## Data set: density of states near the Fermi level and maximum shift of a host atom of carbon interstitials in crystals that contain aluminium

This table lists the density of states near the Fermi level and maximum shift of a host atom of 13 carbon interstitials in crystals that contain aluminium. We calculate all values with PBEsol in the unnamed plane-wave code.

```
crystal      crystal structure                            defect  DOS within 0.4 eV of the Fermi level (states/eV per atom)  max. shift of a host atom (Å)
ThLuAl6                  P-6m2  C interstitial, cell of 25 atoms                                                      0.432                          0.034
Al                         fcc  C interstitial, cell of 37 atoms                                                      0.411                          0.069
Al7Ni                   I4/mmm  C interstitial, cell of 33 atoms                                                      0.354                          0.105
Al7Cu                     P2/m  C interstitial, cell of 33 atoms                                                      0.387                          0.120
ThAl3                 P6_3/mmc  C interstitial, cell of 25 atoms                                                      0.490                          0.146
ZrAl3                   I4/mmm  C interstitial, cell of 41 atoms                                                      0.283                          0.154
Ti3Ta3Al2C4               P3m1  C interstitial, cell of 49 atoms                                                      0.346                          0.176
BaAl2              cubic Laves  C interstitial, cell of 25 atoms                                                      0.438                          0.274
Al6Co3NiRu2               Pmmm  C interstitial, cell of 25 atoms                                                      0.457                          0.384
Al3In                   I4/mmm  C interstitial, cell of 37 atoms                                                      0.437                          0.389
Y2AlGaNi8                 Cmmm  C interstitial, cell of 37 atoms                                                      0.647                          0.490
Al4CuPt                   R-3m  C interstitial, cell of 25 atoms                                                      0.316                          0.586
MgAl3B8                   Pmmm  C interstitial, cell of 49 atoms                                                      0.107                          0.741
```

The density of states near the Fermi level varies without any clear dependence on the maximum shift of a host atom. The C interstitial in ThLuAl6 shows the smallest maximum shift of a host atom (0.034 Å), while the C interstitial in MgAl3B8 shows the largest (0.741 Å).